Mean nearest-neighbour distance and surface energy of films with (001) faces

The table lists the calculated mean nearest-neighbour distance and surface energy of 11 films with (001) faces, obtained with PBEsol in Quantum ESPRESSO.

| crystal | crystal structure | film | mean nearest-neighbour distance (Å) | surface energy (J/m²) |
|---|---|---|---|---|
| PdSi(001) | Pnma | 15.2 Å | 2.423 | 1.8 |
| Nb(001) | bcc | 11.4 Å | 2.768 | 2.7 |
| Ba2PbO4(001) | I4/mmm | 6.6 Å | 2.346 | 0.6 |
| Ta2VC3(001) | Immm | 4.6 Å | 2.119 | 3.9 |
| YCrO3(001) | Pnma | 7.8 Å | 1.987 | 1.7 |
| SiO2(001) | P4_12_12 | 5.3 Å | 1.572 | 2.1 |
| MgC2(001) | I4/mmm | 11.2 Å | 1.572 | 1.1 |
| HfTiO4(001) | P2_1 | 15.2 Å | 1.936 | 2.8 |
| PbS(001) | rock salt | 8.8 Å | 2.856 | 0.3 |
| GeO2(001) | I4_1/amd | 9.1 Å | 1.887 | 1.9 |
| Ti4VN5(001) | Immm | 22.2 Å | 2.057 | 3.0 |

Here surface energy gives no clear indication of mean nearest-neighbour distance. The surface energy ranges from 0.3 J/m² for PbS(001) to 3.9 J/m² for Ta2VC3(001).